### Calculated density, Fermi velocity and volume per atom of crystals of two elements

For 14 crystals of two elements, we calculated the density, Fermi velocity and volume per atom with SCAN as implemented in GPAW 26.7.0. The mean atomic mass follows from the formula alone and does not come from the calculations.

| crystal | structure | density (g/cm³) | mean atomic mass (u) | mean Fermi velocity (×10⁵ m/s) | volume per atom (Å³) |
|---|---|---|---|---|---|
| PtPb2 | fluorite | 13.5 | 203.16 | 9.0 | 24.96 |
| PtBi | NiAs type | 15.1 | 202.03 | 9.4 | 22.29 |
| LiPt3 | Cu3Au type | 17.8 | 148.05 | 6.4 | 13.79 |
| SiPb2 | fluorite | 8.5 | 147.49 | 8.0 | 28.75 |
| ScPt | CsCl type | 11.5 | 120.02 | 9.3 | 17.35 |
| Ga2Au | antifluorite | 10.3 | 112.14 | 11.5 | 18.12 |
| TaC | zinc blende | 11.6 | 96.48 | 7.6 | 13.77 |
| FePd | CsCl type | 9.7 | 81.13 | 3.5 | 13.93 |
| YGa3 | Cu3Au type | 6.5 | 74.52 | 8.1 | 18.92 |
| FeCo | CsCl type | 8.3 | 57.39 | 6.0 | 11.42 |
| MnFe | WC type | 9.1 | 55.39 | 3.6 | 10.11 |
| MoC | WC type | 8.7 | 53.98 | 5.8 | 10.27 |
| NbC | rock salt | 7.8 | 52.46 | 8.5 | 11.15 |
| MgAl | R-3m | 2.2 | 25.64 | 11.9 | 19.32 |

- The density is highest for LiPt3 and lowest for MgAl.
- Crystals with a higher mean atomic mass tend to have a higher density as well.
- SiPb2 and TaC run against this tendency. SiPb2 has the higher mean atomic mass of the two (147.49 u against 96.48 u), yet its density is lower (8.5 g/cm³ against 11.6 g/cm³).
- SiPb2 is less dense than TaC despite heavier atoms. Its volume per atom is 28.75 Å³, whereas that of TaC is 13.77 Å³. Density is the ratio of mean atomic mass to volume per atom. The larger volume of SiPb2 therefore explains its lower density.
- Another counterexample is YGa3. Although its mean atomic mass (74.52 u) is higher than that of MoC (53.98 u), its density (6.5 g/cm³) is lower than that of MoC (8.7 g/cm³).
- The lower density of YGa3 relative to MoC arises despite its heavier atoms. It follows from the larger space each atom occupies. The volume per atom is 18.92 Å³ for YGa3, compared with 10.27 Å³ for MoC. As density equals mean atomic mass over volume per atom, this explains the result.
- Despite a similar mean atomic mass, 148.05 u for LiPt3 and 147.49 u for SiPb2, the two crystals differ clearly in density: 17.8 g/cm³ against 8.5 g/cm³.
- The mean density is 14.5 g/cm³ among the 4 crystals that contain platinum and 8.3 g/cm³ among the others.